**Lattice parameter a and density of states near the Fermi level in crystals of space group P3m1 that contain carbon, calculated values**

This entry gives lattice parameter a and density of states near the Fermi level for 10 crystals of space group P3m1 that contain carbon. The values come from r2SCAN calculations in VASP.

```
crystal    a (Å)  DOS within 0.2 eV of the Fermi level (states/eV per atom)
HfV2SiC4    3.32                                                       0.54
Ti2VSiC4    3.24                                                       0.41
GePb4C      3.63                                                       0.40
TaNbVC3     3.11                                                       0.40
NbVSi3C5    3.13                                                       0.32
NbMo3C2N2   2.91                                                       0.27
SnC         3.15                                                       0.21
SnC5        2.67                                                       0.14
Si3GeSnC3   3.38                                                       0.12
SnGeSiC     3.72                                                       0.04
```

The density of states near the Fermi level does not follow the lattice parameter a in any clear way in these data.